### Band gaps across crystals of space group R-3m, calculated values

The table below lists the band gaps of 7 crystals of space group R-3m, which I calculated with PW91 in VASP 6.6.1. Structural relaxation was done separately, with r2SCAN, before the calculations reported here. Mean atomic mass is fixed by the formula, so it is not a result of these calculations.

| crystal | band gap (eV) | mean atomic mass (u) |
|---|---|---|
| LaY3Zr4O14 | 3.166 | 45 |
| La3YZr4O14 | 3.725 | 50 |
| Cs4GeSnCl12 | 2.431 | 64 |
| MoSn3S8 | 0.000 | 59 |
| Zr4WSi5 | 0.000 | 69 |
| CsCd4P3 | 0.000 | 84 |
| LaOF | 4.233 | 58 |

I see a tendency for the mean atomic mass to run against the band gap: where the band gap is larger, the mean atomic mass is mostly lower. Not every crystal fits. Compared with LaY3Zr4O14, LaOF has a larger band gap (4.233 eV versus 3.166 eV) but a higher mean atomic mass (58 u versus 45 u). I split the table into the 3 crystals that contain lanthanum and the remainder. The mean band gap is 3.708 eV in the first group and 0.608 eV in the second.